Films that contain silver: surface energy and mean nearest-neighbour distance

Listed here are 12 films that contain silver together with their surface energy and mean nearest-neighbour distance. The calculations used PET-OMat-S as implemented in UPET.

<table>
<tr><th>crystal</th><th>crystal structure</th><th>film</th><th>surface energy (J/m²)</th><th>mean nearest-neighbour distance (Å)</th></tr>
<tr><td>CdAg2(110)</td><td>Immm</td><td>9.8 Å</td><td>0.625</td><td>2.962</td></tr>
<tr><td>Ag8Au(110)</td><td>I4/mmm</td><td>18.2 Å</td><td>0.811</td><td>2.920</td></tr>
<tr><td>AgAu(110)</td><td>P4/mmm</td><td>10.3 Å</td><td>0.843</td><td>2.899</td></tr>
<tr><td>In3Ag2(10-10)</td><td>P-3m1</td><td>4.1 Å</td><td>0.627</td><td>2.898</td></tr>
<tr><td>CuAg2Sn(100)</td><td>Pmmn</td><td>4.7 Å</td><td>0.644</td><td>2.791</td></tr>
<tr><td>Li2AgSn2(001)</td><td>I4_1/amd</td><td>9.9 Å</td><td>0.866</td><td>2.776</td></tr>
<tr><td>CrAgTe2(11-20)</td><td>P-3m1</td><td>4.2 Å</td><td>0.205</td><td>2.731</td></tr>
<tr><td>CeAg2As2(11-20)</td><td>P-3m1</td><td>6.5 Å</td><td>0.786</td><td>2.697</td></tr>
<tr><td>AlCuAg(100)</td><td>C2/m</td><td>13.1 Å</td><td>1.110</td><td>2.676</td></tr>
<tr><td>AlCuAg2(010)</td><td>Cm</td><td>5.9 Å</td><td>1.099</td><td>2.540</td></tr>
<tr><td>CoAgSi2(010)</td><td>Pmn2_1</td><td>13.0 Å</td><td>0.826</td><td>2.360</td></tr>
<tr><td>AlAgHg2S4(100)</td><td>I-42m</td><td>14.4 Å</td><td>0.274</td><td>2.357</td></tr>
</table>

Surface energy ranges from 0.205 J/m² for CrAgTe2(11-20) up to 1.110 J/m² for AlCuAg(100). No clear trend links surface energy to mean nearest-neighbour distance in this set. For the 3 entries that contain copper, the mean surface energy comes to 0.951 J/m², while the rest come to 0.651 J/m².